Crystals that contain tin, calculated Poisson's ratio, Young's modulus and elastic constant C11

Calculated Poisson's ratio, Young's modulus and elastic constant C11 for 12 crystals that contain tin. Method PBEsol, program unnamed.

```
crystal     structure  Poisson's ratio  Young's modulus (GPa)  C11 (GPa)
PtSn2        fluorite             0.38                   74.6        150
Zn2SnS3         P-3m1             0.32                   90.2        122
LiCo2Sn       Heusler             0.28                  185.9        203
Sn3SeS2         P-3m1             0.28                   78.0         98
MgSn2As2         R-3m             0.27                   73.8        100
SnSF2          P4/mmm             0.27                   83.0        178
SrTi2SnO6      P4/mmm             0.27                  264.1        334
SnPb4Se5       I4/mmm             0.26                   76.3         92
MoSn2          P6_222             0.26                  202.1        241
Si3Ge2SnC2       P3m1             0.25                  154.8        173
GeSnS2           R-3m             0.24                  102.2        116
Lu5Sn3       P6_3/mcm             0.22                  124.6        158
```

In most rows a higher Young's modulus goes with a higher elastic constant C11. Sn3SeS2 vs PtSn2: the Young's modulus of Sn3SeS2 is higher (78.0 GPa vs 74.6 GPa), its elastic constant C11 lower (98 GPa vs 150 GPa). Contrary to the trend. One more deviation concerns SnPb4Se5 and MgSn2As2. Of the two, SnPb4Se5 has the higher Young's modulus, 76.3 GPa to 73.8 GPa. Its elastic constant C11 (92 GPa) is nevertheless lower than that of MgSn2As2 (100 GPa). Crystals that contain sulfur: 4, mean Young's modulus 88.3 GPa. All others: mean 144.5 GPa.